# Table of maximum atomic spin moment and gap between filled and empty levels for point defects in crystals that contain oxygen

For 12 point defects in crystals that contain oxygen, the maximum atomic spin moment and gap between filled and empty levels were calculated with PBEsol, using Quantum ESPRESSO, and the results are collected in the following table. All structures were first relaxed with PBE, and the calculations were then performed on them.

\begin{tabular}{lrrrr}
\hline
crystal & crystal structure & defect & max. spin moment of an atom (μB) & gap between filled and empty levels (eV) \\
\hline
SiGeO4 & C222\_1 & 12.5\% N & 0.54 & 0.80 \\
YTaO4 & P2/c & Y-on-Ta antisite, cell of 24 atoms & 0.46 & 0.14 \\
Y2SiGeO7 & Cm & Y vacancy, cell of 32 atoms & 0.42 & 0.00 \\
Sc2Si2O7 & C2/m & Al-doped, cell of 33 atoms & 0.29 & 0.35 \\
GaCuO2 & P6\_3/mmc & 25\% Zn & 0.24 & 0.00 \\
MgI2O6 & P2\_1 & 8.33\% F & 0.15 & 0.52 \\
Si2GeO6 & C2 & 12.5\% Al & 0.15 & 0.02 \\
Al2O3 & R-3c & Pb-doped, cell of 40 atoms & 0.14 & 0.08 \\
AlGaO3 & R-3 & Pb-doped, cell of 40 atoms & 0.13 & 0.00 \\
Y2O3 & R-3c & Hg-doped, cell of 30 atoms & 0.13 & 0.00 \\
HfSiO4 & I-4m2 & Al-doped, +1\% biaxial strain in the (001) plane, cell of 24 atoms & 0.11 & 0.00 \\
KBe2BO3F2 & R32 & Ge-doped, cell of 36 atoms & 0.10 & 0.98 \\
\hline
\end{tabular}

For this set, the maximum atomic spin moment and the gap between filled and empty levels appear to be unrelated.